### Comparing crystals that contain oxygen by band gaps

Below you will find 16 crystals that contain oxygen. Their band gaps were calculated with PBE, and GPAW was the program used. These calculations start from structures that had already been relaxed with PBEsol. Only the mean atomic mass is not calculated here. It is simply derived from the formula of each crystal.

| crystal | structure | mean atomic mass (u) | band gap (eV) |
|---|---|---|---|
| Cu2PbO2 | C2/c | 73 | 0.499 |
| HfTi2Pb3O9 | Cmmm | 69 | 2.084 |
| LuGa2BiO6 | P4/mmm | 62 | 2.077 |
| CsNb2TlO7 | P4/mmm | 58 | 0.000 |
| Ba2Ca2Cu3HgO8 | P4/mmm | 55 | 0.000 |
| Sr2HfNbO6 | P4/mmm | 54 | 0.000 |
| CaNb2PbO6 | Amm2 | 53 | 0.000 |
| LuScTaNbO8 | P2 | 52 | 3.725 |
| ScTaO4 | P-4m2 | 48 | 2.577 |
| Y3Sc2In3O12 | R3 | 45 | 3.116 |
| RuO2 | fluorite | 44 | 0.639 |
| YNiO3 | R-3c | 39 | 0.000 |
| MgZr2O5 | Cmcm | 36 | 4.370 |
| CaZnO2 | P3m1 | 34 | 1.678 |
| ScAl2GaO6 | Cm | 26 | 3.816 |
| Al2CO | R3m | 20 | 0.000 |

On average, the band gap is 3.308 eV for the 4 crystals that contain scandium and 0.946 eV for the remaining ones. In this set of crystals, the band gap does not tell us much about the mean atomic mass. The two show no clear connection.